Poisson's ratio and Debye temperature across crystals that contain platinum

Calculations with EAM in LAMMPS 22 Jul 2025 supplied the Poisson's ratio and Debye temperature shown for the 14 crystals that contain platinum in this table.

```
crystal,structure,Poisson's ratio,elastic Debye temperature (K)
PdPt3,Pmmm,0.3941,249.93
TiAlPt4,F-43m,0.3938,214.69
Ni2PdPt2,Imm2,0.3857,260.67
FeAuPt2,P4/mmm,0.3779,258.86
FeCo3Pt2,P3m1,0.3763,284.86
Ni2PdPt,Pmmm,0.3699,291.32
CoPt,R-3m,0.3690,290.29
CoNi4PdPt2,Pmmm,0.3678,303.30
CoNi2Pt2,R3m,0.3648,284.44
CoNi2Pt,Pmmm,0.3583,318.29
Ta5Pt2W,P-4m2,0.3542,247.01
Fe2Co2Ni3Pt,Pmm2,0.3521,339.37
Co4NiCu2Pt,P2/m,0.3441,342.34
TaPt2W5,P-4m2,0.3114,327.29
```

As a rule, though with exceptions, a crystal whose Debye temperature is higher has a lower Poisson's ratio. Compare FeCo3Pt2 with Ta5Pt2W. The former has the higher Debye temperature, 284.86 K against 247.01 K, but its Poisson's ratio is higher, 0.3763 against 0.3542. Ni2PdPt and CoNi2Pt2 likewise run against the tendency, since Ni2PdPt combines the higher Debye temperature of the two, 291.32 K versus 284.44 K, with a Poisson's ratio of 0.3699 that is higher than the 0.3648 found for CoNi2Pt2. A mean Debye temperature of 308.98 K is found for the 7 crystals that contain cobalt, compared with 264.25 K for all other entries.